### Table of mean nearest-neighbour distance, density and density of states near the Fermi level for crystals of space group I4/mmm

Here are the mean nearest-neighbour distance, density and density of states near the Fermi level of 15 crystals of space group I4/mmm, as obtained from WC calculations with GPAW 26.7.0. The mean atomic mass is given by the composition, so it does not come out of the calculations.

```
crystal	mean nearest-neighbour distance (Å)	mean atomic mass (u)	density (g/cm³)	DOS within 0.2 eV of the Fermi level (states/eV per atom)
TiAl2	2.7832	33.9	3.54	0.5
Al2Cu	2.6138	39.2	4.53	0.3
CaCu2Ge2	2.5717	62.5	6.07	0.3
SrCu2Ge2	2.6153	72.0	6.58	0.3
Cd3Te2Se	2.8620	111.9	7.31	0.4
TiTaAl2	2.8048	70.7	7.32	0.6
YNi2Ge2	2.4849	70.3	7.43	0.7
BaRh2As2	2.6383	98.6	7.80	0.7
LaCo2Ge2	2.5020	80.4	8.00	0.9
LaRu2Ge2	2.6090	97.3	8.75	0.5
LaRh2Ge2	2.6159	98.0	8.85	0.6
WSi2	2.6003	80.0	9.86	0.1
HfPd2	2.7800	130.4	13.04	0.6
Hf2Au	2.9495	184.7	15.34	0.4
HfAu2	2.8910	190.8	17.42	0.5
```

Of all entries, HfAu2 has the highest density (17.42 g/cm³), while the density of TiAl2 is lowest (3.54 g/cm³). There is a tendency for the density to be higher where the mean atomic mass is higher. The trend breaks for Cd3Te2Se and WSi2. Although Cd3Te2Se has the higher mean atomic mass of the two (111.9 u and 80.0 u), its density is lower, at 7.31 g/cm³ against 9.86 g/cm³. Density is mean atomic mass divided by volume per atom. For Cd3Te2Se the mean atomic mass is higher than for WSi2, but the volume per atom is 25.4 Å³ against 13.5 Å³, and that is enough to make Cd3Te2Se the less dense crystal. The 3 crystals that contain hafnium have a mean density of 15.27 g/cm³, against 7.17 g/cm³ for the rest.